The change in volume per atom and maximum atomic spin moment tabulated here were calculated for 10 bismuth-doped crystals. The calculations used r2SCAN+D3(BJ)-ATM and were run in the unnamed code.

```
crystal,crystal structure,defect,change in volume (%),max. spin moment of an atom (μB)
Ba3In2SeO5,P4/mmm,"Bi-doped, cell of 44 atoms",1.783,0.59
In2Ge2O7,C2/m,"Bi-doped, cell of 33 atoms",1.971,0.26
Ba2SnO4,I4/mmm,"Bi-doped, cell of 35 atoms",2.520,0.22
Ge2SnO6,C2,"Bi-doped, cell of 36 atoms",1.271,0.20
Mg2GeO4,spinel,"Bi-doped, cell of 56 atoms",2.878,0.18
MgGeP2,I-42d,"Bi-doped, cell of 40 atoms",1.425,0.17
ZrO2,P2_1/c,"Bi-doped, cell of 48 atoms",1.240,0.16
HfO2,P4_2/nmc,"Bi-doped, cell of 48 atoms",1.510,0.16
TiO2,I4_1/amd,"Bi-doped, cell of 30 atoms",4.825,0.15
ZrGeO4,P4/nbm,"Bi-doped, cell of 24 atoms",5.580,0.14
```

At 5.580 %, the change in volume per atom of Bi-doped ZrGeO4 exceeds that of every other entry, and at 1.240 %, the change in volume per atom of Bi-doped ZrO2 is below all the rest. There is no evident trend linking the change in volume per atom to the maximum atomic spin moment across these entries.